### Calculated values of maximum gap near the Fermi level, change in volume per atom and distance to the site's neighbours for sulfur-doped crystals that contain arsenic

We calculated the maximum gap near the Fermi level, change in volume per atom and distance to the site's neighbours of 10 sulfur-doped crystals that contain arsenic with PBEsol, using VASP, and collect the results in the table below.

| crystal | crystal structure | defect | max. gap near the Fermi level (eV) | change in volume (%) | mean distance to neighbours (Å) |
|---|---|---|---|---|---|
| Mg4AsBr3Cl2 | P-62m | S-doped, cell of 30 atoms | 1.1 | 0.152 | 2.4052 |
| Al4AsP3 | R3m | S-doped, cell of 32 atoms | 1.3 | -1.246 | 2.4384 |
| AlGaAsP | P3m1 | S-doped, cell of 36 atoms | 1.2 | -0.450 | 2.4389 |
| Al2AsP | R3m | S-doped, cell of 28 atoms | 1.2 | -0.593 | 2.4483 |
| Al5GaAs6 | Pmm2 | S-doped, cell of 24 atoms | 1.2 | -0.710 | 2.4496 |
| Al5Sb2As2P | Cm | S-doped, cell of 30 atoms | 0.7 | -2.624 | 2.4577 |
| Al2InSb2As | P3m1 | S-doped, cell of 24 atoms | 0.2 | -2.057 | 2.5018 |
| Al3In2As5 | Imm2 | S-doped, cell of 30 atoms | 0.7 | -0.044 | 2.5507 |
| Mg3SbAs | Pm | S-doped, cell of 30 atoms | 0.4 | -0.470 | 2.8293 |
| CsLaAsCl | R3m | S-doped, cell of 28 atoms | 1.5 | -0.619 | 2.9092 |

Of all entries, the change in volume per atom is largest for S-doped Mg4AsBr3Cl2, at 0.152 %, and smallest for S-doped Al5Sb2As2P, at -2.624 %. Within this set, the change in volume per atom and the distance to the site's neighbours show no clear relation to each other. Separating the 3 crystals that contain antimony from the rest gives mean values of the change in volume per atom of -1.717 % and -0.501 %, respectively.